This table holds 7 zirconium-doped crystals. Its columns give the maximum gap near the Fermi level, change in volume per atom, substitution energy and distance to the site's neighbours. All values came from HSE06 calculations in the unnamed code.

```
crystal	crystal structure	defect	max. gap near the Fermi level (eV)	change in volume (%)	substitution energy (eV)	mean distance to neighbours (Å)
ZnTe	zinc blende	Zr-doped, cell of 32 atoms	1.3	1.90	1.140	2.8496
Nb2O5	C2/c	Zr-doped, cell of 28 atoms	2.3	2.75	0.643	2.0957
BaTiS4	C2/c	Zr-doped, cell of 48 atoms	2.4	0.99	-0.610	2.5723
TiZnO3	R3c	Zr-doped, cell of 40 atoms	4.7	1.86	-0.698	2.0175
Cu2ZnSnSe4	I-42m	Zr-doped, cell of 40 atoms	1.0	0.20	-2.253	2.5504
Cu2ZnSnS4	I-42m	Zr-doped, cell of 32 atoms	1.5	0.20	-2.927	2.4229
In2Si2O7	C2/m	Zr-doped, cell of 44 atoms	4.6	1.23	-3.268	2.1059
```

We saw a tendency in the table. Where the change in volume per atom was larger, the substitution energy was mostly higher too. An exception appeared with Zr-doped In2Si2O7. Its change in volume per atom of 1.23 % exceeded the 0.20 % of Zr-doped Cu2ZnSnSe4. Its substitution energy of -3.268 eV was nonetheless lower than that of Zr-doped Cu2ZnSnSe4, which was -2.253 eV. Of all the crystals, Zr-doped ZnTe reached the highest substitution energy: 1.140 eV. Zr-doped In2Si2O7 had the lowest substitution energy: -3.268 eV. The defect energies were for neutral defects, with atoms exchanged with the pure elements.